17 films with (010) faces that contain silicon listed. Their density of states near the Fermi level and mean nearest-neighbour distance were calculated with PBE, run in CP2K.

| crystal | crystal structure | film | DOS within 0.2 eV of the Fermi level (states/eV per atom) | mean nearest-neighbour distance (Å) |
|---|---|---|---|---|
| HfSi(010) | Pnma | 5.6 Å | 0.36 | 2.54 |
| Ti2PdSi2Ge(010) | – | 9 Å, Pd at the surface | 0.74 | 2.58 |
| TaWSi4(010) | Cmmm | 4.0 Å | 1.07 | 2.54 |
| W3Mo2Si10(010) | Fmmm | 7.9 Å | 0.55 | 2.55 |
| NiIrSi2(010) | – | 12 Å, Ir at the surface | 0.36 | 2.33 |
| TiSi(010) | – | 8 Å, Ti at the surface | 0.86 | 2.62 |
| TiVSi4(010) | Amm2 | 6.9 Å | 0.54 | 2.45 |
| PdPtSi2(010) | Pmn2_1 | 11.1 Å | 0.33 | 2.43 |
| NbWSi4(010) | P2_1/m | 4.6 Å | 0.77 | 2.55 |
| CoNi2IrSi4(010) | – | 12 Å, Co at the surface | 0.48 | 2.30 |
| Ti2Si2GeC(010) | – | 9 Å, C at the surface | 0.53 | 2.04 |
| ZrTiSi2(010) | P2_1/m | 3.7 Å | 0.74 | 2.54 |
| W2Si3Ge(010) | Amm2 | 6.9 Å | 0.63 | 2.54 |
| HfTiSi2(010) | P2_1/m | 3.7 Å | 0.71 | 2.54 |
| ZrPtSi2(010) | Pmn2_1 | 11.5 Å | 0.42 | 2.52 |
| Ni2IrRuSi4(010) | – | 12 Å, Ru at the surface | 0.38 | 2.32 |
| NiPdSi2(010) | P2_1/m | 10.2 Å | 0.40 | 2.32 |

Largest value of density of states near the Fermi level is for TaWSi4(010) (1.07 states/eV per atom). Smallest is for PdPtSi2(010) (0.33 states/eV per atom). Crystals with a higher density of states near the Fermi level mostly have a larger mean nearest-neighbour distance too. Not without exceptions. One case that does not fit: Ti2Si2GeC(010) against HfSi(010). The density of states near the Fermi level of Ti2Si2GeC(010) is higher (0.53 states/eV per atom against 0.36 states/eV per atom). Its mean nearest-neighbour distance is smaller (2.04 Å against 2.54 Å). Mean density of states near the Fermi level for the 4 crystals that contain nickel: 0.41 states/eV per atom. For the rest: 0.63 states/eV per atom.